**The distance to the site's neighbours, substitution energy and change in volume per atom of point defects in crystals that contain silicon**

The table below lists the distance to the site's neighbours, substitution energy and change in volume per atom of 14 point defects in crystals that contain silicon, calculated with PET-MAD-S 1.6 in UPET.

```
crystal   crystal structure                      defect  mean distance to neighbours (Å)  substitution energy (eV)  change in volume (%)
SiC                  P6_3mc  Sb-doped, cell of 32 atoms                             2.05                     3.838                 2.931
RhSi                  P2_13  Ga-doped, cell of 32 atoms                             2.56                     0.032                 0.843
VSiC2                  P3m1  In-doped, cell of 32 atoms                             2.14                     3.421                 3.146
W2Si3Ge                P2/m  Zn-doped, cell of 24 atoms                             2.64                     0.111                -0.364
Cu2SiS3                  Cc  Bi-doped, cell of 36 atoms                             2.65                     1.727                 3.630
Pd2Si                 P-62m  Al-doped, cell of 27 atoms                             2.52                    -0.197                 0.520
Si5SnC6                  R3   P-doped, cell of 48 atoms                             2.20                     0.597                 2.213
Ti5Si3             P6_3/mcm  Sb-doped, cell of 48 atoms                             2.82                     0.868                 1.227
Si3Ge2C                P3m1  Sb-doped, cell of 24 atoms                             2.49                     1.305                 2.449
Si3Sn                 P-4m2  Al-doped, cell of 32 atoms                             2.45                    -0.072                -0.981
SiGe7                  Amm2  As-doped, cell of 32 atoms                             2.51                     0.419                 0.512
Si5GeSn2                R3m   P-doped, cell of 48 atoms                             2.49                     0.376                -0.093
TiPtSi                 Pnma  In-doped, cell of 24 atoms                             2.74                     2.095                 2.831
V6SiAs                 Pm-3  Al-doped, cell of 32 atoms                             2.66                     1.498                 0.660
```

For most pairs of crystals, the one with the higher substitution energy also has the larger change in volume per atom. The comparison of Zn-doped W2Si3Ge with Al-doped Pd2Si departs from the trend: the substitution energy is 0.111 eV for Zn-doped W2Si3Ge and -0.197 eV for Al-doped Pd2Si, but the change in volume per atom is -0.364 % and 0.520 %, so Zn-doped W2Si3Ge has the smaller value. The highest substitution energy in the table belongs to Sb-doped SiC (3.838 eV), the lowest to Al-doped Pd2Si (-0.197 eV). Splitting the table by whether the crystals contain carbon gives a mean substitution energy of 2.290 eV for those 4 and 0.686 eV for the rest.

Each defect is neutral. Its energy is taken for atoms exchanged with the pure elements.